Maximum shift of a host atom and outward shift of the neighbours in a set of point defects in crystals that contain gallium

For 14 point defects in crystals that contain gallium, the maximum shift of a host atom and outward shift of the neighbours given below were calculated with r2SCAN using GPAW.

| crystal | crystal structure | defect | max. shift of a host atom (Å) | mean outward shift of neighbours (Å) |
|---|---|---|---|---|
| GaRu | CsCl type | Ga vacancy, cell of 31 atoms | 0.05 | 0.000 |
| AlGa2As3 | P3m1 | Al-on-As antisite (site 5 of 6), cell of 36 atoms | 0.06 | 0.017 |
| LuGa3 | Cu3Au type | Ga vacancy, cell of 31 atoms | 0.07 | -0.038 |
| AlGa2Sb2As | P3m1 | Al-on-As antisite, cell of 24 atoms | 0.08 | 0.003 |
| Ga5InAs6 | P3m1 | In-on-Ga antisite (site 3 of 5), cell of 36 atoms | 0.13 | 0.127 |
| Al2GaAs3 | P3m1 | As-on-Al antisite (site 2 of 2), cell of 24 atoms | 0.18 | 0.135 |
| Li2GaRh | F-43m | Rh vacancy, cell of 31 atoms | 0.19 | -0.018 |
| AlGaInAs3 | P3m1 | Al vacancy, cell of 23 atoms | 0.22 | -0.111 |
| GaB5As6 | Pmm2 | B-on-As antisite (site 3 of 4), cell of 24 atoms | 0.26 | -0.233 |
| Ga4Se3S | – | S vacancy, sheet, cell of 31 atoms | 0.46 | -0.226 |
| GaInAs2 | R3m | As vacancy (next to 1 Ga and 3 In), cell of 27 atoms | 0.51 | -0.249 |
| Ga3AlAs4 | P3m1 | As vacancy (site 1 of 4), cell of 31 atoms | 0.51 | -0.146 |
| GaIn2As3 | P3m1 | As vacancy (next to 3 Ga and 1 In), cell of 23 atoms | 0.78 | -0.104 |
| GaSe | – | Ga vacancy, sheet, cell of 35 atoms | 1.19 | -0.609 |

A larger outward shift of the neighbours tends to go with a smaller maximum shift of a host atom in this table. The As-on-Al antisite in Al2GaAs3 and the Ga vacancy in GaRu go against this tendency: the As-on-Al antisite in Al2GaAs3 has the larger outward shift of the neighbours (0.135 Å against 0.000 Å), yet its maximum shift of a host atom, 0.18 Å, is larger than that of the Ga vacancy in GaRu, 0.05 Å. The largest maximum shift of a host atom belongs to the Ga vacancy in GaSe, at 1.19 Å. The smallest belongs to the Ga vacancy in GaRu, at 0.05 Å.